### Calculated densities of states near the Fermi level for crystals of space group I4/mcm

Here we look at 8 crystals of space group I4/mcm. Their densities of states near the Fermi level were calculated with WC, using SIESTA, and are given in the table. For the crystal structures we relied on a previous relaxation done with r2SCAN. The mean atomic mass in the table is not a calculated result, since it follows directly from the formula.

```
crystal,mean atomic mass (u),DOS within 0.2 eV of the Fermi level (states/eV per atom)
VCdO3,42,0.430
MnCdO3,43,0.086
SrRuO3,47,0.479
CsAgF3,60,0.225
Zr2Al,70,1.128
Zr2Fe,79,0.998
Zr2Rh,95,1.370
RuSn2,113,0.660
```

Looking at the density of states near the Fermi level, the two ends are Zr2Rh (1.370 states/eV per atom) and MnCdO3 (0.086 states/eV per atom). When we compare the density of states near the Fermi level with the mean atomic mass, we see that a higher density of states near the Fermi level usually comes with a higher mean atomic mass. Zr2Al and RuSn2 depart from this pattern. The density of states near the Fermi level is higher for Zr2Al (1.128 states/eV per atom) than for RuSn2 (0.660 states/eV per atom), yet the mean atomic mass of Zr2Al, at 70 u, is lower than the 113 u found for RuSn2. For the 3 crystals in the table that contain zirconium, the mean density of states near the Fermi level comes to 1.165 states/eV per atom. For all the others it is 0.376 states/eV per atom.